Crystals of space group P3m1: elastic constant C33 and formation energy

This screening covers 10 crystals of space group P3m1. For each crystal, the elastic constant C33 and formation energy were computed at the PBEsol level using the unnamed plane-wave code.

| crystal | C33 (GPa) | formation energy (eV/atom) |
|---|---|---|
| MgCdSeS | 81 | -0.945 |
| Sc3GaAs4 | 104 | -0.782 |
| Zn6Se5S | 128 | -0.685 |
| MgGePN | 155 | -0.421 |
| Rb2KNb3O9 | 219 | -2.555 |
| HfTi3Al2C2 | 273 | -0.735 |
| Al6Cu3Ir | 313 | -0.396 |
| TiNb2CN2 | 456 | -1.186 |
| MoSi2C3 | 475 | 0.107 |
| TiV2MoN4 | 819 | -1.199 |

The formation energy of MoSi2C3 is the highest in this set, at 0.107 eV/atom. At the other end, Rb2KNb3O9 has a formation energy of -2.555 eV/atom. The data give no sign of a systematic connection between formation energy and elastic constant C33. In formation energy, TiNb2CN2 and TiV2MoN4 are almost the same, with -1.186 eV/atom and -1.199 eV/atom. In elastic constant C33, they differ markedly, with 456 GPa and 819 GPa.